### Maximum gap near the Fermi level and maximum atomic spin moment for point defects in crystals that contain silicon

Calculated values of maximum gap near the Fermi level and maximum atomic spin moment follow for 12 point defects in crystals that contain silicon. Method: r2SCAN. Program: GPAW.

```
crystal,crystal structure,defect,max. gap near the Fermi level (eV),max. spin moment of an atom (μB)
Si2GeN4,P1,"N vacancy (site 8 of 16), cell of 27 atoms",1.871,0.175
SrSiO3,cubic perovskite,"Sb-doped, cell of 40 atoms",2.283,0.280
SiGe,zinc blende,"Nb-doped, cell of 54 atoms",0.265,0.677
Si3N4,P6_3/m,"Sb-doped, cell of 28 atoms",1.791,0.199
HfSiO4,I4_1/amd,"Br-doped, cell of 36 atoms",2.678,0.264
SiGe2Sn3N8,Pm,6.25% C,1.220,0.272
MgSiAs2,I-42d,"Ge-doped, cell of 32 atoms",0.729,0.153
Si2N2O,Cmc2_1,"Sb-doped, cell of 30 atoms",2.227,0.203
Al2SiO5,Pnma,"Cd-doped, cell of 32 atoms",4.701,0.153
Si5SnN8,Pm,"Se-doped, cell of 28 atoms",0.735,0.214
SiGe5N8,Pm,"Bi-doped, cell of 28 atoms",0.813,0.126
SiS2,I-42d,"Mn-doped, cell of 24 atoms",0.873,3.129
```

The smallest maximum gap near the Fermi level is that of Nb-doped SiGe, 0.265 eV. The largest is that of Cd-doped Al2SiO5, 4.701 eV. There is no clear relation between the maximum gap near the Fermi level and the maximum atomic spin moment in this table. The 4 crystals that contain oxygen have a mean maximum gap near the Fermi level of 2.972 eV. The others average 1.037 eV.